I calculated the mean nearest-neighbour distance and surface energy for 10 films that contain sulfur with Stillinger-Weber, using LAMMPS, and put the results in the table below.

| crystal | crystal structure | film | mean nearest-neighbour distance (Å) | surface energy (J/m²) |
|---|---|---|---|---|
| ZnS(11-20) | R3m | 9.6 Å | 2.339 | 1.19 |
| Zn3SeS2(11-20) | R3m | 7.7 Å | 2.363 | 1.09 |
| Zn2SeS(11-20) | R3m | 7.8 Å | 2.380 | 1.04 |
| Zn2Cd2HgS5(11-20) | R3m | 8.1 Å | 2.427 | 0.92 |
| CdS(110) | zinc blende | 8.3 Å | 2.526 | 0.92 |
| Cd5SeS4(11-20) | R3m | 8.3 Å | 2.534 | 0.88 |
| Cd3SeS2(110) | Cmc2_1 | 18.8 Å | 2.544 | 0.86 |
| Cd3Se2S(010) | Imm2 | 12.7 Å | 2.562 | 0.80 |
| ZnHgSeS(11-20) | R3m | 8.1 Å | 2.429 | 0.79 |
| HgS(110) | zinc blende | 16.6 Å | 2.537 | 0.66 |

Crystals with a larger mean nearest-neighbour distance mostly have a lower surface energy, though not in every case. Cd5SeS4(11-20) doesn't fit that tendency. Its mean nearest-neighbour distance is larger than that of ZnHgSeS(11-20) (2.534 Å against 2.429 Å), yet its surface energy is higher (0.88 J/m² against 0.79 J/m²). Cd3Se2S(010) has the largest mean nearest-neighbour distance in the table (2.562 Å), and ZnS(11-20) has the smallest mean nearest-neighbour distance (2.339 Å). Cd5SeS4(11-20) and HgS(110) are practically tied on mean nearest-neighbour distance (2.534 Å vs. 2.537 Å), while the surface energy differs clearly (0.88 J/m² vs. 0.66 J/m²).